Calculated mean nearest-neighbour distance, formation energy, degree of spin polarisation near the Fermi level and density of crystals that contain vanadium

All entries in the table come from PBE calculations in VASP and give the mean nearest-neighbour distance, formation energy, degree of spin polarisation near the Fermi level and density of 16 crystals that contain vanadium.

```
crystal,structure,mean nearest-neighbour distance (Å),formation energy (eV/atom),degree of spin polarisation (%),density (g/cm³)
TiVO4,Imm2,1.91,-2.682,95,4.0
HfVO4,I-4m2,1.97,-2.889,99,6.5
NbVO4,Cmmm,2.00,-2.509,85,5.2
VCoN2,R-3m,2.04,-0.277,39,6.7
V3Ge2Sn2C3,P3m1,2.12,0.678,31,5.6
Nb2VN3,Immm,2.14,-0.991,27,7.6
VPbSeO2,P4/mmm,2.26,-1.196,89,7.6
Cs2VTlF6,Fm-3m,2.32,-2.676,100,5.1
TaVS5,Amm2,2.34,-0.483,39,3.9
VNiSi,half-Heusler,2.37,-0.325,83,5.6
HfVNiSi2,I-4m2,2.45,-0.497,8,7.8
Zr2VIr3Si3,Amm2,2.52,-0.940,9,10.7
VWSi4,Amm2,2.56,-0.134,10,7.1
V2Te3,R-3,2.75,-0.310,89,6.4
VAlBi,P3_112,2.82,0.220,29,8.4
HfV,CsCl type,2.88,0.165,29,10.4
```

The highest density in the table belongs to Zr2VIr3Si3 (10.7 g/cm³), the lowest density to TaVS5 (3.9 g/cm³). The density is usually lower where the degree of spin polarisation near the Fermi level is higher. HfVO4 runs against this trend: its degree of spin polarisation near the Fermi level is higher than that of TaVS5 (99 % against 39 %), yet its density is higher (6.5 g/cm³ against 3.9 g/cm³). The comparison of VPbSeO2 with V3Ge2Sn2C3 also runs against the tendency. VPbSeO2 has a higher degree of spin polarisation near the Fermi level, 89 % compared with 31 %, while its density, 7.6 g/cm³, is higher than that of V3Ge2Sn2C3, 5.6 g/cm³. The 3 crystals that contain hafnium have a mean density of 8.2 g/cm³, the others one of 6.5 g/cm³.